# The volume per atom and band gap of crystals that contain oxygen

Calculations with GPAW 26.7.0 at the LDA level furnish the volume per atom and band gap of the 9 crystals that contain oxygen collected in the following table.

| crystal | volume per atom (Å³) | band gap (eV) |
|---|---|---|
| TiO (P-62m) | 9.836 | 0.00 |
| NbO2 (fluorite) | 9.745 | 0.00 |
| BaGeO3 (cubic perovskite) | 11.715 | 0.00 |
| Ba5SrSnPbO2 (P4/mmm) | 30.001 | 0.00 |
| LaLuO3 (P-6m2) | 19.176 | 1.67 |
| ScNbSiGeO8 (I-4m2) | 10.546 | 3.25 |
| Hf3TiO8 (I-42m) | 10.449 | 3.41 |
| SrZrO3 (R3m) | 13.660 | 3.54 |
| CaMgO2 (R-3m) | 11.046 | 4.29 |

One looks in vain here for a systematic link between the band gap and the volume per atom.